Calculated bulk modulus, Young's modulus, Poisson's ratio and lattice parameter a of crystals of space group Im-3m that contain magnesium

The table collects the calculated bulk modulus, Young's modulus, Poisson's ratio and lattice parameter a of 9 crystals of space group Im-3m that contain magnesium, obtained with PET-MAD-S 1.6 as implemented in UPET.

| crystal | bulk modulus (GPa) | Young's modulus (GPa) | Poisson's ratio | a (Å) |
|---|---|---|---|---|
| Li3Mg5 | 29.6 | 41.63 | 0.27 | 6.93 |
| LiMg7 | 35.3 | 45.91 | 0.28 | 7.06 |
| La4Mg3Zn | 34.3 | 39.90 | 0.31 | 7.86 |
| Mg4Ag3Au | 73.1 | 81.79 | 0.31 | 6.57 |
| Mg3ScAg4 | 70.1 | 78.20 | 0.31 | 6.68 |
| MgSc3Ag4 | 73.5 | 78.24 | 0.32 | 6.81 |
| Li7Mg | 13.9 | 14.40 | 0.33 | 6.97 |
| Mg4AgAu3 | 77.5 | 76.21 | 0.34 | 6.56 |
| La4MgZn3 | 39.0 | 37.92 | 0.34 | 7.60 |

An inverse relation between Young's modulus and lattice parameter a is seen: the crystals with a higher Young's modulus mostly show a smaller lattice parameter a. The tendency does not hold for La4Mg3Zn and Li7Mg. With a Young's modulus of 39.90 GPa, La4Mg3Zn exceeds Li7Mg (14.40 GPa), but its lattice parameter a, 7.86 Å, is larger than that of Li7Mg, 6.97 Å. Averaged over the 4 crystals that contain silver, the lattice parameter a is 6.65 Å. For the other crystals, the average is 7.28 Å. The largest lattice parameter a in the table is found for La4Mg3Zn (7.86 Å), and the smallest lattice parameter a for Mg4AgAu3 (6.56 Å).